This table gives calculated values of the lattice parameter c, volume per atom and band gap for 10 crystals of space group P31m that contain nitrogen. The calculations used PBE and were carried out in ABINIT.

```
crystal,c (Å),volume per atom (Å³),band gap (eV)
AlIn5N6,5.6621,15.0,0.23
Sc5AlN6,4.5028,13.0,0.77
Al2GaB3P3N3,5.3575,11.8,1.01
Al6P5N,6.1322,18.7,1.55
Al3Ga2InN6,5.2444,11.9,2.04
AlGa5N6,5.2149,11.6,2.12
Al5InN6,5.1489,11.4,2.94
Al6PN5,5.2048,11.9,3.11
Al5GaN6,5.0603,10.8,3.63
AlB5N6,4.3249,6.6,5.21
```

Of all the entries, Al6P5N shows the largest volume per atom (18.7 Å³), while AlB5N6 shows the smallest volume per atom (6.6 Å³). Crystals with a larger volume per atom generally have a smaller band gap, although the relation is not strict. A counterexample is provided by Al6P5N and Sc5AlN6. With a volume per atom of 18.7 Å³, Al6P5N exceeds the 13.0 Å³ of Sc5AlN6 in this respect, yet its band gap is larger: 1.55 eV, as opposed to 0.77 eV for Sc5AlN6. For Al2GaB3P3N3 the volume per atom is 11.8 Å³ and for Al6PN5 it is 11.9 Å³, almost the same value, while the band gap amounts to 1.01 eV for the former and 3.11 eV for the latter.

With PBE, computed volumes tend to exceed the measured ones slightly, which makes the densities slightly too low.